### A table of densities of states near the Fermi level for crystals of space group P-3m1 that contain nitrogen

Using Elk with PBEsol, the densities of states near the Fermi level were calculated for 8 crystals of space group P-3m1 that contain nitrogen. The table below shows what came out. These calculations did not relax the structures themselves. The structures had already been relaxed with PBE. Unlike the other columns, the mean atomic mass needs no calculation of this kind. We can work it out from the formula alone.

```
crystal   mean atomic mass (u)  DOS within 0.2 eV of the Fermi level (states/eV per atom)
NbAlN2                    37.0                                                      0.261
TiTaN2                    64.2                                                      0.565
TaCrN2                    65.2                                                      0.597
Zr4Mo2BN                  72.7                                                      0.866
ZrTaN2                    75.0                                                      0.434
TaNbN2                    75.5                                                      0.270
WMoN2                     77.0                                                      0.454
HfTaN2                    96.9                                                      0.425
```

The density of states near the Fermi level and the mean atomic mass show no clear connection in these results. A simple series shows a clear trend. In TiTaN2 0.565 states/eV per atom, ZrTaN2 0.434 states/eV per atom, HfTaN2 0.425 states/eV per atom, one element is replaced by the next one down its group, and each replacement lowers the density of states near the Fermi level. The density of states near the Fermi level spans a range from 0.261 states/eV per atom for NbAlN2 up to 0.866 states/eV per atom for Zr4Mo2BN. These are the lowest and highest values in the table.